I ran PBE calculations in VASP 6.6.1 on 11 crystals of space group Imm2 that contain nickel, and the table below collects their Fermi velocity, volume per atom, density of states near the Fermi level and density. Volumes from PBE are usually slightly larger than measured ones, which makes the densities slightly too low.

\begin{tabular}{lrrrr}
\hline
crystal & mean Fermi velocity (×10⁵ m/s) & volume per atom (Å³) & DOS within 0.2 eV of the Fermi level (states/eV per atom) & density (g/cm³) \\
\hline
Al2NiCu & 6.56 & 13.13 & 0.393 & 5.572 \\
Al3Ni & 7.00 & 14.67 & 0.393 & 3.951 \\
AlNiCu & 6.20 & 12.19 & 0.479 & 6.774 \\
VNiCu & 3.29 & 11.89 & 0.736 & 8.065 \\
FeNiPt & 3.41 & 12.97 & 0.825 & 13.218 \\
VNiPt & 3.46 & 13.14 & 0.838 & 12.832 \\
VNiPd & 3.27 & 13.03 & 0.923 & 9.175 \\
CoNiPt & 3.12 & 12.64 & 0.987 & 13.694 \\
Fe2CoNi & 2.52 & 11.30 & 1.000 & 8.428 \\
FeCoNi & 2.45 & 11.17 & 1.133 & 8.595 \\
CoNiRu & 2.37 & 11.68 & 1.339 & 10.363 \\
\hline
\end{tabular}

Al3Ni has the largest volume per atom here (14.67 Å³), while FeCoNi has the smallest (11.17 Å³). I see a tendency for a larger volume per atom to go with a higher Fermi velocity. It is not without exceptions. VNiPd and AlNiCu do not fit the tendency. With 13.03 Å³ against 12.19 Å³, VNiPd has the larger volume per atom, while its Fermi velocity of 3.27 ×10⁵ m/s is lower than the 6.20 ×10⁵ m/s of AlNiCu. The crystals that contain cobalt, 4 in number, average 11.70 Å³ in volume per atom, while the rest average 13.00 Å³. With volumes per atom of 13.13 Å³ and 13.03 Å³, Al2NiCu and VNiPd are almost alike. Their Fermi velocities, 6.56 ×10⁵ m/s and 3.27 ×10⁵ m/s, are not.